Ionisation energy, surface energy, minimum direct gap and electron affinity for a set of films with (11-20) faces that contain sulfur

The table lists the ionisation energy, surface energy, minimum direct gap and electron affinity of 13 films with (11-20) faces that contain sulfur, calculated with PBE in GPAW.

<table>
<tr><th>crystal</th><th>crystal structure</th><th>film</th><th>ionisation energy (eV)</th><th>surface energy (J/m²)</th><th>minimum direct gap (eV)</th><th>electron affinity (eV)</th></tr>
<tr><td>MgCdS2(11-20)</td><td>P3m1</td><td>4.1 Å</td><td>6.44</td><td>0.36</td><td>2.896</td><td>3.54</td></tr>
<tr><td>InAgS2(11-20)</td><td>R-3m</td><td>3.8 Å</td><td>6.42</td><td>0.05</td><td>2.700</td><td>3.72</td></tr>
<tr><td>AlInS3(11-20)</td><td>R3c</td><td>6.4 Å</td><td>6.14</td><td>0.40</td><td>1.199</td><td>4.94</td></tr>
<tr><td>LiAlS2(11-20)</td><td>R3m</td><td>7.6 Å</td><td>6.10</td><td>0.31</td><td>2.595</td><td>3.51</td></tr>
<tr><td>CdS(11-20)</td><td>wurtzite</td><td>10.5 Å</td><td>6.06</td><td>0.32</td><td>1.708</td><td>4.35</td></tr>
<tr><td>ZnHgS2(11-20)</td><td>R3m</td><td>4.0 Å</td><td>5.95</td><td>0.17</td><td>1.863</td><td>4.09</td></tr>
<tr><td>CdHgS2(11-20)</td><td>P3m1</td><td>4.2 Å</td><td>5.94</td><td>0.19</td><td>1.871</td><td>4.07</td></tr>
<tr><td>Zn2Hg2SeS3(11-20)</td><td>P3m1</td><td>4.1 Å</td><td>5.77</td><td>0.22</td><td>1.980</td><td>3.79</td></tr>
<tr><td>Hg2SeS(11-20)</td><td>P3m1</td><td>6.5 Å</td><td>5.73</td><td>0.14</td><td>1.203</td><td>4.53</td></tr>
<tr><td>ZnHgTeS(11-20)</td><td>R3m</td><td>4.3 Å</td><td>5.56</td><td>0.14</td><td>1.678</td><td>3.89</td></tr>
<tr><td>CdHgTeS(11-20)</td><td>R3m</td><td>6.7 Å</td><td>5.39</td><td>0.17</td><td>1.206</td><td>4.18</td></tr>
<tr><td>In2CS(11-20)</td><td>R3m</td><td>11.5 Å</td><td>4.75</td><td>0.72</td><td>0.353</td><td>4.44</td></tr>
<tr><td>NaBiS2(11-20)</td><td>R-3m</td><td>6.1 Å</td><td>4.55</td><td>0.61</td><td>0.549</td><td>4.00</td></tr>
</table>

Of the crystals in the table, MgCdS2(11-20) has the highest ionisation energy at 6.44 eV, and NaBiS2(11-20) has the lowest, at 4.55 eV. There is a tendency for a larger minimum direct gap to go with a higher ionisation energy. The trend does not hold everywhere. Compared with AlInS3(11-20), Zn2Hg2SeS3(11-20) has a larger minimum direct gap (1.980 eV against 1.199 eV), but its ionisation energy is lower (5.77 eV against 6.14 eV).